**Table of distance to the site's neighbours, change in volume per atom and density of states near the Fermi level for titanium-doped crystals**

For 10 titanium-doped crystals we give the distance to the site's neighbours, change in volume per atom and density of states near the Fermi level. All values were computed with PBEsol using the unnamed plane-wave code.

```
crystal	crystal structure	defect	mean distance to neighbours (Å)	change in volume (%)	DOS within 0.4 eV of the Fermi level (states/eV per atom)
TaN	WC type	Ti-doped, cell of 36 atoms	2.2105	-0.53	0.2
ZrHfH4	Imma	Ti-doped, cell of 24 atoms	1.9596	-2.62	0.3
NbB2	P6/mmm	Ti-doped, cell of 24 atoms	2.4007	-0.95	0.3
TaIrO4	Pmn2_1	Ti-doped, cell of 24 atoms	2.0097	-1.40	0.4
TaWMo	I4mm	Ti-doped, cell of 27 atoms	2.9375	-0.50	0.5
ZrMo2	I4_1/amd	Ti-doped, −0.8% biaxial strain in the (001) plane, cell of 24 atoms	3.1261	-0.69	0.6
AlRu	CsCl type	Ti-doped, cell of 32 atoms	2.6962	1.06	0.7
CrIr3	Cu3Au type	Ti-doped, cell of 32 atoms	2.7000	0.56	0.8
CaPd5	P6/mmm	Ti-doped, +1.6% biaxial strain in the (0001) plane, cell of 36 atoms	3.2819	-0.50	0.9
V3Sn	Pm-3n	Ti-doped, cell of 32 atoms	2.8806	0.73	1.4
```

Of all the entries, Ti-doped CaPd5 has the largest distance to the site's neighbours, at 3.2819 Å. The smallest is that of Ti-doped ZrHfH4, at 1.9596 Å. There is a general tendency for the distance to the site's neighbours to increase with the density of states near the Fermi level. Compare Ti-doped AlRu with Ti-doped TaWMo: the density of states near the Fermi level is 0.7 states/eV per atom and 0.5 states/eV per atom respectively, so Ti-doped AlRu has the higher density of states near the Fermi level, yet its distance to the site's neighbours is smaller (2.6962 Å against 2.9375 Å).